### Calculated minimum direct gap, elastic constant C13 and elastic constant C33 for crystals that contain oxygen

Below are the minimum direct gap, elastic constant C13 and elastic constant C33 for 12 crystals that contain oxygen, calculated with r2SCAN+rVV10 as implemented in VASP.

\begin{tabular}{lrrrr}
\hline
crystal & structure & minimum direct gap (eV) & C13 (GPa) & C33 (GPa) \\
\hline
Si3SnO6 & R3 & 2.26 & 9 & 50 \\
W3MoO8 & P-6m2 & 1.36 & 15 & 66 \\
WO2 & P6\_3/mmc & 1.70 & 15 & 66 \\
SnPbO2 & P4/nmm & 1.88 & 19 & 30 \\
SnPb3O6 & R3 & 2.45 & 40 & 34 \\
BPO4 & I-4 & 8.52 & 55 & 182 \\
PbAs2O6 & P-31m & 3.28 & 74 & 161 \\
InAgO2 & R-3m & 1.49 & 92 & 333 \\
InAuO2 & R-3m & 1.35 & 118 & 365 \\
ZrHfO4 & I-4m2 & 4.85 & 149 & 236 \\
ZrGeO4 & I-4m2 & 3.98 & 151 & 279 \\
ZrSiO4 & I-4m2 & 3.80 & 161 & 338 \\
\hline
\end{tabular}

- On the whole, a higher elastic constant C33 goes along with a higher elastic constant C13 in this set.
- This does not hold for W3MoO8 and SnPb3O6: the elastic constant C33 of W3MoO8 is higher (66 GPa compared with 34 GPa), but its elastic constant C13 is lower, 15 GPa against 40 GPa.
- The same happens with Si3SnO6 and SnPbO2, where Si3SnO6 has a higher elastic constant C33 of 50 GPa against 30 GPa for SnPbO2 and still ends up with a lower elastic constant C13, 9 GPa as opposed to 19 GPa.